### Volume per atom, formation energy and minimum optical phonon frequency of crystals of space group Fm-3m

Calculations with PET-OMAD-S in UPET give the volume per atom, formation energy and minimum optical phonon frequency shown here. The set holds 15 crystals of space group Fm-3m. The calculations do not give the mean atomic mass. It follows directly from the formula.

```
crystal    mean atomic mass (u)  volume per atom (Å³)  formation energy (eV/atom)  min. optical phonon at Γ (cm⁻¹)
Li3Au                        54                  15.0                      -0.364                            175.9
AuPt7                       195                  15.2                       0.025                             87.0
Cs2TeCl6                     67                  31.6                      -1.371                             42.3
Rb2TiCl6                     48                  27.0                      -1.874                             40.5
Na6CdI8                      84                  34.8                      -1.242                             36.0
Sr6BiSbN2                    88                  27.3                      -0.985                             35.4
MgAg6Cl8                     64                  21.3                      -0.718                             28.2
K2AuBiI6                    125                  41.3                      -0.827                            -29.5
Sr6BiAsN2                    84                  26.6                      -0.948                            -33.9
Sr6BiPN2                     79                  26.3                      -0.903                            -48.8
K2InBiI6                    116                  46.4                      -0.934                            -55.2
Cs2TaBiS6                    85                  27.1                      -0.668                            -74.9
Ba2SbPS6                     62                  22.8                      -0.928                           -119.0
ScPb2PS6                     68                  20.4                      -0.469                           -155.0
ScPb2AsS6                    73                  22.0                      -0.387                           -156.8
```

- Knowing the formation energy of a crystal here does not help predict its minimum optical phonon frequency.
- Consider the series Sr6BiPN2 -48.8 cm⁻¹, Sr6BiAsN2 -33.9 cm⁻¹, Sr6BiSbN2 35.4 cm⁻¹. One element moves down a group, and the minimum optical phonon frequency increases each time.
- The highest minimum optical phonon frequency belongs to Li3Au (175.9 cm⁻¹). The lowest minimum optical phonon frequency belongs to ScPb2AsS6 (-156.8 cm⁻¹).
- Group the crystals by whether they contain sulfur. There are 4 that do, with a mean minimum optical phonon frequency of -126.4 cm⁻¹. The others have a mean of 25.3 cm⁻¹.

A minus sign marks an imaginary phonon frequency in this table. Such a mode shows that the structure is not stable in this form.